We calculated surface energy relative to the bulk and H2, electron affinity and ionisation energy for 6 films that contain silicon. The method was LDA, and the program was GPAW 26.7.0.

```
crystal         crystal structure              film  surface energy against bulk and H2 (J/m²)  electron affinity (eV)  ionisation energy (eV)
SiGe4(100)                   C2/m  17.1 Å, H-capped                                      0.340                     3.9                   4.542
SiGe2(100)                 Pmn2_1   5.9 Å, H-capped                                      0.226                     3.4                   4.776
SiGe2Sn(11-20)               P3m1   8.2 Å, H-capped                                      0.247                     3.7                   4.816
Si3Ge(11-20)                 P3m1   7.7 Å, H-capped                                      0.163                     3.4                   4.949
SiGeSn2(11-20)                R3m   4.2 Å, H-capped                                      0.168                     3.5                   5.106
SiC(110)              zinc blende   4.6 Å, H-capped                                     -0.176                     2.9                   5.403
```

SiGe4(100) has the highest surface energy relative to the bulk and H2 in the table, at 0.340 J/m². SiC(110) has the lowest, at -0.176 J/m². Where the surface energy relative to the bulk and H2 is higher, the electron affinity is usually larger too. One exception involves SiGe2(100) and SiGeSn2(11-20). Of the two, SiGe2(100) has the higher surface energy relative to the bulk and H2, 0.226 J/m² to 0.168 J/m². Its electron affinity, at 3.4 eV, is smaller than the 3.5 eV of SiGeSn2(11-20).